For 18 crystals that contain potassium, the table gives the band gaps, as calculated with r2SCAN in VASP 6.6.1. Structures: relaxed with PBE before these calculations. Unlike the other columns, the mean atomic mass is not a result of the calculations but of the formula.

<table>
<tr><th>crystal</th><th>band gap (eV)</th><th>mean atomic mass (u)</th></tr>
<tr><td>KAu4Sn2 (I4/mcm)</td><td>0.000</td><td>152.06</td></tr>
<tr><td>K4Bi3 (Cmcm)</td><td>0.000</td><td>111.90</td></tr>
<tr><td>K2Pb2CS (P3m1)</td><td>0.000</td><td>89.44</td></tr>
<tr><td>K4AgAuSb2 (C2/m)</td><td>1.322</td><td>88.09</td></tr>
<tr><td>K2SnBr6 (Fm-3m)</td><td>1.586</td><td>75.15</td></tr>
<tr><td>KHf2BiO6 (Amm2)</td><td>3.935</td><td>70.11</td></tr>
<tr><td>KBiO2 (C2/c)</td><td>2.209</td><td>70.02</td></tr>
<tr><td>KYHf2O6 (Fm-3m)</td><td>3.071</td><td>58.10</td></tr>
<tr><td>K5Br4Cl (I4/mmm)</td><td>4.995</td><td>55.06</td></tr>
<tr><td>KTaO3 (cubic perovskite)</td><td>2.529</td><td>53.61</td></tr>
<tr><td>KNaLa2Sn4O12 (Pmm2)</td><td>1.837</td><td>50.34</td></tr>
<tr><td>KLaZr2O6 (Pmma)</td><td>3.878</td><td>45.64</td></tr>
<tr><td>K2PtF6 (P-3m1)</td><td>2.983</td><td>43.03</td></tr>
<tr><td>K5NaS3 (P-62m)</td><td>1.850</td><td>34.96</td></tr>
<tr><td>K3LiCr2O8 (P-3m1)</td><td>3.027</td><td>25.44</td></tr>
<tr><td>KClO3 (Pnma)</td><td>5.968</td><td>24.51</td></tr>
<tr><td>KMgF3 (cubic perovskite)</td><td>7.874</td><td>24.08</td></tr>
<tr><td>KCaCO3F (P-6m2)</td><td>4.876</td><td>22.60</td></tr>
</table>

- Crystals with a higher mean atomic mass mostly have a smaller band gap.
- This does not hold for KHf2BiO6 and K5NaS3. The mean atomic mass of KHf2BiO6, 70.11 u, exceeds the 34.96 u of K5NaS3, but the band gap of KHf2BiO6 is larger: 3.935 eV against 1.850 eV.
- Of the crystals, 3 contain fluorine. Their mean band gap is 5.244 eV, against 2.414 eV for the others.